**Overview of films with (001) faces with calculated mean nearest-neighbour distance and surface energy**

This table gives calculated values, not measured ones: the mean nearest-neighbour distance and surface energy of 13 films with (001) faces, obtained with MACE-MPA-0 in MACE.

```
crystal         crystal structure    film  mean nearest-neighbour distance (Å)  surface energy (J/m²)
Ni2Cu3(001)                  C2/m   4.0 Å                                 2.42                    2.2
CoRuSi2(001)                 P2_1  13.7 Å                                 2.34                    2.0
ScN(001)                rock salt   4.5 Å                                 2.11                    1.1
CoNiSi2(001)                 P2_1   8.8 Å                                 2.32                    1.5
Ti2O3(001)                   Pnma   4.1 Å                                 1.91                    1.4
Mg2ZnO3(001)               I4/mmm  19.0 Å                                 2.13                    0.7
ZrNi(001)                    Cmcm  10.2 Å                                 2.60                    1.7
Nb5Sb4(001)                  I4/m   7.1 Å                                 2.79                    1.5
Sc5PN4(001)                  I4/m   7.1 Å                                 2.23                    1.0
YNi(001)                     Pnma  10.8 Å                                 2.66                    1.2
Ni3Sn2Sb2(001)               C2/m  10.4 Å                                 2.58                    0.6
ThBiSe(001)                P4/nmm   8.7 Å                                 3.17                    0.7
LaTaO4(001)                P2_1/c   3.8 Å                                 1.97                    0.7
```

The largest mean nearest-neighbour distance belongs to ThBiSe(001) (3.17 Å), the smallest to Ti2O3(001) (1.91 Å). Sorting by mean nearest-neighbour distance leaves the surface energy without a recognizable pattern. For ZrNi(001) and Ni3Sn2Sb2(001), the surface energy differs clearly (1.7 J/m² and 0.6 J/m²), although the mean nearest-neighbour distance is nearly the same (2.60 Å and 2.58 Å).